The table below lists the ionisation energy and electron affinity of 8 films that contain phosphorus, all calculated with PBEsol in GPAW 26.7.0 with local orbitals.

```
crystal         crystal structure                    film  ionisation energy (eV)  electron affinity (eV)
Nb2AsP(010)                  Imm2                   3.4 Å                    4.91                   4.861
SrInP(001)                      –  9 Å, In at the surface                    4.70                   4.555
AlInP2(010)                Pmc2_1                   6.9 Å                    5.42                   3.818
In2SbP(11-20)                 R3m                   8.8 Å                    4.77                   3.772
AsP(11-20)                    R3m                  21.8 Å                    4.79                   4.759
AlInBiP(11-20)                R3m                   4.3 Å                    4.91                   3.406
As3P(10-11)                  R-3m                   5.4 Å                    4.04                   3.924
In2PN(11-20)                 P3m1                   5.7 Å                    5.17                   4.561
```

The ionisation energy did not follow the electron affinity in any clear way across these crystals. Among the crystals in the table, 5 contain indium. Their mean ionisation energy came to 4.99 eV, while the remaining crystals averaged 4.58 eV. The highest ionisation energy in the table was found for AlInP2(010) (5.42 eV), the lowest ionisation energy for As3P(10-11) (4.04 eV).